**Data on films that contain hydrogen: minimum direct gap, ionisation energy and electron affinity**

This table gives minimum direct gap, ionisation energy and electron affinity for 14 films that contain hydrogen. They were computed in Quantum ESPRESSO at the PBEsol level.

| crystal | crystal structure | film | minimum direct gap (eV) | ionisation energy (eV) | electron affinity (eV) |
|---|---|---|---|---|---|
| GaHO2(010) | Pnma | 6.0 Å | 2.976 | 7.44 | 4.469 |
| AgHF2(11-20) | R-3m | 7.4 Å | 1.858 | 6.03 | 4.173 |
| BaAlAgH6(110) | F-43m | 10.8 Å | 0.700 | 4.44 | 3.827 |
| BaPbH2Cl2(100) | – | 9 Å, Pb at the surface | 2.214 | 4.96 | 2.856 |
| AlHO2(010) | Pnma | 5.7 Å | 4.433 | 7.24 | 2.820 |
| BaCaH2Cl2(100) | – | 9 Å, Ca at the surface | 3.870 | 5.92 | 2.150 |
| Li4HN(001) | – | 10 Å, Li at the surface | 1.242 | 2.44 | 1.419 |
| Sr10H2N5F3(001) | – | 13 Å, H at the surface | 1.337 | 2.65 | 1.329 |
| BaH2(010) | Pnma | 8.2 Å | 2.646 | 3.63 | 1.154 |
| Ca2HF3(010) | – | 7 Å, H at the surface | 4.638 | 5.71 | 1.077 |
| Rb2CaH4(001) | – | 15 Å, H at the surface | 3.009 | 4.02 | 1.014 |
| KH(110) | rock salt | 4.0 Å | 2.849 | 3.48 | 0.930 |
| CsRbH2(11-20) | R-3m | 8.6 Å | 2.151 | 3.01 | 0.858 |
| Cs3HF2(001) | Immm | 19.2 Å | 2.838 | 2.88 | 0.660 |

A higher ionisation energy is, as a rule, accompanied by a larger electron affinity. Rb2CaH4(001) and Li4HN(001) go against this tendency. The ionisation energy of Rb2CaH4(001) is higher (4.02 eV against 2.44 eV), yet its electron affinity is smaller: 1.014 eV against 1.419 eV. At nearly equal ionisation energy, 6.03 eV for AgHF2(11-20) and 5.92 eV for BaCaH2Cl2(100), the two crystals differ clearly in electron affinity, with 4.173 eV and 2.150 eV. The largest electron affinity in the table belongs to GaHO2(010), at 4.469 eV, and the smallest to Cs3HF2(001), at 0.660 eV.